Computed mean nearest-neighbour distance, effective electron mass and density, crystals of three elements

Scope: 11 crystals of three elements. Quantities: mean nearest-neighbour distance, effective electron mass and density. Method: revPBE, run in SIESTA. Unlike the other columns, the mean atomic mass is fixed by the formula alone.

| crystal | structure | mean nearest-neighbour distance (Å) | mean atomic mass (u) | electron mass (mₑ) | density (g/cm³) |
|---|---|---|---|---|---|
| NaLiS2 | P3m1 | 2.5102 | 24 | 0.52 | 1.860 |
| ZnAl2O4 | spinel | 1.9497 | 26 | 0.33 | 4.384 |
| Sc2InN3 | P-3m1 | 2.2861 | 41 | 0.52 | 5.564 |
| BaZrO3 | cubic perovskite | 2.3018 | 55 | 0.51 | 5.976 |
| TiRuO3 | R3c | 1.9829 | 39 | 1.47 | 6.179 |
| TaTl3Se4 | I-43m | 2.7717 | 139 | 0.94 | 6.734 |
| ZnRh2O4 | spinel | 2.0580 | 48 | 0.52 | 6.800 |
| CdRh2O4 | spinel | 2.1053 | 55 | 0.55 | 7.060 |
| CsAuF2 | R-3m | 2.7101 | 92 | 0.53 | 7.154 |
| Zr2HfN4 | Imma | 2.1440 | 60 | 0.27 | 7.181 |
| Hf3SiO8 | Immm | 1.9404 | 58 | 0.72 | 8.170 |

The effective electron mass is largest for TiRuO3, at 1.47 mₑ, and smallest for Zr2HfN4, at 0.27 mₑ. The effective electron mass does not follow the density in any clear way here.

Expect slightly high volumes and slightly low densities from revPBE, compared with measurement.